We report the density of states near the Fermi level, formation energy, band gap and volume per atom of 14 crystals that contain hydrogen, calculated at the PBE level with VASP 6.6.1.

\begin{tabular}{lrrrrr}
\hline
crystal & structure & DOS within 0.2 eV of the Fermi level (states/eV per atom) & formation energy (eV/atom) & band gap (eV) & volume per atom (Å³) \\
\hline
NaAg3H4 & Pmmm & 0.074 & 0.23 & 0.00 & 11.303 \\
MoH & P4\_2/mmc & 0.566 & 0.17 & 0.00 & 9.532 \\
SrZnH4 & P4/mmm & 0.119 & 0.09 & 0.00 & 11.735 \\
V4HCl & P-1 & 0.725 & 0.07 & 0.00 & 12.057 \\
NiHI & P6\_3/mmc & 0.475 & 0.06 & 0.00 & 18.070 \\
K2FeAuH6 & P4/mmm & 0.538 & -0.01 & 0.00 & 12.446 \\
NiH & rock salt & 0.419 & -0.04 & 0.00 & 6.445 \\
V2H & C2/m & 0.737 & -0.14 & 0.00 & 9.653 \\
ZrH2 & I4\_1/amd & 0.483 & -0.20 & 0.00 & 12.225 \\
ScVH2 & Pmmm & 0.592 & -0.21 & 0.00 & 10.418 \\
TlH2F & P4/mmm & 0.097 & -0.27 & 0.00 & 17.009 \\
CuHgH2O2 & P-4m2 & 0.179 & -0.32 & 0.00 & 11.602 \\
TiH & P4\_2/mmc & 0.590 & -0.37 & 0.00 & 9.992 \\
TiH2 & I4/mmm & 0.417 & -0.49 & 0.00 & 7.187 \\
\hline
\end{tabular}

Within this set, the volume per atom shows no evident dependence on the formation energy. NaAg3H4 shows the highest formation energy of the set (0.23 eV/atom). At the other end lies TiH2, with −0.49 eV/atom. It is well established that PBE tends to underestimate band gaps relative to experiment. PBE is known to overestimate volumes slightly, which results in densities marginally below experimental values.